In this section we turn to 9 crystals of space group Pm-3m, whose elastic constant C44 and maximum zone-centre phonon frequency without LO shift were calculated with PBEsol using VASP and are set out in the table below.

\begin{tabular}{lrr}
\hline
crystal & C44 (GPa) & max. phonon at Γ, no LO shift (cm⁻¹) \\
\hline
ScAl3N4 & 243.6 & 705 \\
Ba3GeS4 & 16.4 & 213 \\
CaB6 & 39.4 & 1302 \\
Nb3VC4 & 180.8 & 629 \\
Ba3GeSe4 & 13.5 & 148 \\
CdNi3C & 54.3 & 553 \\
SrB6 & 72.3 & 1225 \\
Sc3GaPb & 22.0 & 353 \\
Ba3GeTe4 & 9.4 & 126 \\
\hline
\end{tabular}

The elastic constants C44 range from 9.4 GPa for Ba3GeTe4 up to 243.6 GPa for ScAl3N4. A tendency can be seen between the two properties, in that a higher maximum zone-centre phonon frequency without LO shift usually comes with a higher elastic constant C44.

The tendency does not hold everywhere. Compared with Nb3VC4, CaB6 has the higher maximum zone-centre phonon frequency without LO shift (1302 cm⁻¹ against 629 cm⁻¹) but an elastic constant C44 that is lower, 39.4 GPa against 180.8 GPa. Averaged over the 3 crystals that contain germanium, the elastic constant C44 comes to 13.1 GPa, compared with 102.1 GPa for the remainder. In the series Ba3GeS4 16.4 GPa, Ba3GeSe4 13.5 GPa, Ba3GeTe4 9.4 GPa, where only one element changes as one moves down a group of the periodic table, the elastic constant C44 falls at each step.